# Maximum gap near the Fermi level and maximum atomic spin moment across point defects in crystals that contain chromium

Using the unnamed code with r2SCAN+rVV10, the maximum gap near the Fermi level and maximum atomic spin moment were calculated for 13 point defects in crystals that contain chromium, and the results are collected below. Prior to these calculations, all structures were relaxed using r2SCAN.

| crystal | crystal structure | defect | max. gap near the Fermi level (eV) | max. spin moment of an atom (μB) |
|---|---|---|---|---|
| Na2CrO4 | Cmcm | Li interstitial, cell of 29 atoms | 2.7 | 0.623 |
| TaCr3Ag2S8 | R-3m | S vacancy (next to 1 Ag and 3 Cr), cell of 27 atoms | 0.6 | 2.935 |
| Li2CrO4 | Cmcm | 12.5% V | 2.6 | 0.235 |
| CrAl3Cd2S8 | R-3m | N interstitial, cell of 29 atoms | 1.2 | 2.708 |
| CsCrS2 | R-3m | Br-doped, cell of 28 atoms | 1.3 | 3.053 |
| CrPb2O5 | C2/m | O vacancy (site 3 of 4), cell of 31 atoms | 1.1 | 0.766 |
| ZnCr2O4 | I4_1/amd | F-doped, cell of 28 atoms | 1.6 | 2.680 |
| Cr2F5 | C2/c | Cu interstitial, cell of 29 atoms | 0.8 | 3.063 |
| CrFeO3 | R-3 | Cd-doped, cell of 40 atoms | 0.8 | 3.778 |
| LiCr3O8 | Pnnm | O interstitial, cell of 49 atoms | 1.3 | 2.298 |
| NaCrS2 | R-3m | I-doped, cell of 28 atoms | 1.4 | 2.996 |
| MgMnCr4Se8 | F-43m | Se vacancy (next to 3 Cr and 1 Mn), cell of 27 atoms | 0.2 | 4.405 |
| Sr2CrClO4 | Pbcm | O vacancy (site 2 of 2), cell of 31 atoms | 1.3 | 1.865 |

Of all entries, the maximum atomic spin moment is largest for the Se vacancy in MgMnCr4Se8, at 4.405 μB, and smallest for Li2CrO4 with 12.5% V, at 0.235 μB. Crystals with a larger maximum gap near the Fermi level tend to have a smaller maximum atomic spin moment. The tendency does not hold for I-doped NaCrS2 compared with the O vacancy in CrPb2O5. Although the maximum gap near the Fermi level of I-doped NaCrS2 is larger, 1.4 eV as opposed to 1.1 eV, its maximum atomic spin moment of 2.996 μB is larger than the 0.766 μB of the O vacancy in CrPb2O5. Of the crystals listed, 7 contain oxygen. Their mean maximum atomic spin moment is 1.749 μB, while that of the others is 3.193 μB.